# Crystals that contain zinc: volume per atom and elastic constant C33

So we have 7 crystals that contain zinc. For each, the table shows the volume per atom and elastic constant C33, calculated with CHGNet 0.3.0. The code was the chgnet package.

| crystal | structure | volume per atom (Å³) | C33 (GPa) |
|---|---|---|---|
| ZnGeP2 | I-42d | 20.5 | 58.00 |
| ZnSiP2 | I-42d | 19.3 | 66.19 |
| ZnSnP2 | I-42d | 23.2 | 73.43 |
| CaZn5 | P6/mmm | 17.9 | 105.20 |
| ZnSnN2 | P3m1 | 14.1 | 135.59 |
| ZnSnPF | P4/mmm | 19.1 | 173.86 |
| ZnGeN2 | P3m1 | 12.0 | 218.08 |

Put the volume per atom next to the elastic constant C33. Mostly, when one goes up, the other goes down. Here's an exception. The volume per atom of ZnSnP2, 23.2 Å³, is larger than the 20.5 Å³ of ZnGeP2. Even so, the elastic constant C33 of ZnSnP2 is higher: 73.43 GPa, where ZnGeP2 has 58.00 GPa. The volume per atom runs from 12.0 Å³ for ZnGeN2 up to 23.2 Å³ for ZnSnP2. Follow one element down its group: ZnSiP2 19.3 Å³, ZnGeP2 20.5 Å³, ZnSnP2 23.2 Å³. The volume per atom increases at every step.